## Calculated band gaps for crystals that contain bromine

For 9 crystals that contain bromine, the band gaps were calculated with HSE06. The calculations were done in Quantum ESPRESSO. The table shows the results. A relaxation with PBE+D3(BJ) was done first. The calculations here use the resulting structures. Unlike the other values, the mean atomic mass is not a result of the calculations. It is taken from the formula. We should keep one limit in mind. These calculations cannot tell whether each crystal can actually be made. Some are only known on paper.

```
crystal	structure	mean atomic mass (u)	band gap (eV)
Zr2I3Br3	Pm	100.4	0.4
ScNbP2Br2	Pm	59.9	1.2
TiPBr	P3m1	52.9	1.8
ScAgBr4	P2/m	78.7	2.6
Na2CuBr2Cl	P3m1	50.8	3.4
Li2CuBr2Cl	P3m1	45.4	4.0
LuScBr2O2	P4mm	68.6	4.8
CaHBr	P4/nmm	40.3	5.1
Ca2H2BrCl	P4mm	32.9	5.2
```

The mean atomic mass and the band gap seem to move in opposite directions. There may be exceptions to this. The trend does not hold for ScAgBr4 and ScNbP2Br2. ScAgBr4 has a mean atomic mass of 78.7 u, while ScNbP2Br2 has 59.9 u. However, ScAgBr4 has a band gap of 2.6 eV, which is larger than the 1.2 eV of ScNbP2Br2. Of the crystals in the table, 3 contain chlorine. Their mean band gap is 4.2 eV. The mean band gap of all others is 2.6 eV. Of all crystals in the table, Ca2H2BrCl has the largest band gap, at 5.2 eV. Zr2I3Br3 has the smallest band gap, at 0.4 eV.